# Calculated electron affinity, ionisation energy and band gap of films with (001) faces

Listed below are electron affinity, ionisation energy and band gap of 7 films with (001) faces. Every value was calculated with r2SCAN using GPAW. The crystal structures were relaxed beforehand with another method, PBE.

```
crystal      crystal structure                     film  electron affinity (eV)  ionisation energy (eV)  band gap (eV)
NaBr(001)            rock salt                   12.1 Å                     1.8                   6.749           4.99
HfCdO3(001)               C2/m                   21.2 Å                     3.4                   6.403           3.02
KF(001)              rock salt                   10.8 Å                     0.4                   6.346           5.94
AgBr(001)            rock salt                    5.8 Å                     4.2                   6.008           1.81
MgZnS2(001)                  –  10 Å, Zn at the surface                     5.1                   5.895           0.75
Si(001)                diamond          9.6 Å, H-capped                     3.7                   5.265           1.55
SnSe(001)            rock salt                   12.0 Å                     3.6                   4.282           0.71
```

The electron affinity and the band gap tend to move in opposite directions: a crystal whose electron affinity is larger usually has a smaller band gap. Compare AgBr(001) with SnSe(001): AgBr(001) has the larger electron affinity, 4.2 eV against 3.6 eV, and still its band gap (1.81 eV) is larger than that of SnSe(001) (0.71 eV). Of the crystals in the table, MgZnS2(001) has the largest electron affinity, 5.1 eV, and KF(001) the smallest electron affinity, 0.4 eV.